For 8 point defects in crystals that contain silicon we calculated the gap between filled and empty levels and maximum atomic spin moment with PBEsol in VASP, and the table collects the results.

| crystal | crystal structure | defect | gap between filled and empty levels (eV) | max. spin moment of an atom (μB) |
|---|---|---|---|---|
| Si5GeN8 | I-4 | Al-doped, cell of 28 atoms | 0.00 | 0.1 |
| Mg2SiGeO6 | Cm | F interstitial, cell of 31 atoms | 0.18 | 0.3 |
| LuScSi2O7 | C2 | Lu interstitial, cell of 34 atoms | 0.07 | 0.2 |
| Ge2SiN4 | I-42d | Ga-doped, cell of 28 atoms | 0.00 | 0.1 |
| Li2SiO3 | Cmc2_1 | In-doped, cell of 36 atoms | 0.05 | 0.2 |
| Si3N4 | P31c | S-doped, cell of 28 atoms | 0.42 | 0.2 |
| SiGe4SnN8 | R3m | Ge vacancy (4-fold site), cell of 27 atoms | 0.00 | 0.6 |
| YTaSi2O8 | I-4 | Si vacancy (site 1 of 2), cell of 23 atoms | 0.04 | 0.6 |

If you look for a relation between the maximum atomic spin moment and the gap between filled and empty levels here, you won't find a clear one.